Calculated density of states near the Fermi level and surface energy for films with (100) faces

The table lists the density of states near the Fermi level and surface energy of 7 films with (100) faces, calculated with vdW-DF-cx in SIESTA.

\begin{tabular}{lrrrr}
\hline
crystal & crystal structure & film & DOS within 0.2 eV of the Fermi level (states/eV per atom) & surface energy (J/m²) \\
\hline
ReMo2(100) & Fmmm & 7.8 Å & 1.16 & 3.836 \\
NbCrN(100) & P4/nmm & 6.0 Å & 0.82 & 3.640 \\
HfCoNiSi2(100) & I-4m2 & 3.7 Å & 0.60 & 2.588 \\
TiIrO4(100) & Cmmm & 12.8 Å & 0.46 & 1.678 \\
TiNbO4(100) & Cmmm & 9.9 Å & 0.43 & 1.199 \\
CrO2(100) & P4\_2/mnm & 6.6 Å & 0.41 & 1.470 \\
Li2Sn5(100) & P4/mbm & 15.2 Å & 0.36 & 0.676 \\
\hline
\end{tabular}

- There is a general tendency for the density of states near the Fermi level to be higher where the surface energy is higher.
- Compare CrO2(100) (surface energy 1.470 J/m², density of states near the Fermi level 0.41 states/eV per atom) with TiNbO4(100) (surface energy 1.199 J/m², density of states near the Fermi level 0.43 states/eV per atom). The surface energy is higher for CrO2(100), but the density of states near the Fermi level is lower, contrary to the tendency.
- ReMo2(100) has the highest surface energy in the table (3.836 J/m²). The lowest surface energy is found for Li2Sn5(100) (0.676 J/m²).